For 10 crystals of two elements, the maximum atomic spin moment, density of states near the Fermi level and degree of spin polarisation near the Fermi level were calculated with optB86b-vdW using VASP 6.6.1, and the results are gathered in the following table. Before these calculations were carried out, the crystal structures had been relaxed with a different method, PBE.

```
crystal,structure,max. spin moment of an atom (μB),DOS within 0.2 eV of the Fermi level (states/eV per atom),degree of spin polarisation (%)
V2Te3,R-3,2.0,1.04,85
FeB,Pnma,1.2,0.82,74
AlFe,CsCl type,0.7,1.13,74
Mn2Sb,P-62m,3.0,0.99,72
CoCu,WC type,1.6,1.05,67
FeCo3,Pmm2,2.4,1.14,66
Mn2As,P-62m,3.0,0.94,64
Mn2P,P-62m,2.6,0.91,48
MnZn3,Cu3Au type,2.8,0.59,26
NiCu,R-3m,0.1,0.88,18
```

The mean maximum atomic spin moment is 2.9 μB among the 4 crystals that contain manganese and 1.3 μB among those that do not. The maximum atomic spin moment offers little guidance as to the degree of spin polarisation near the Fermi level here, since the two show no clear connection across the table.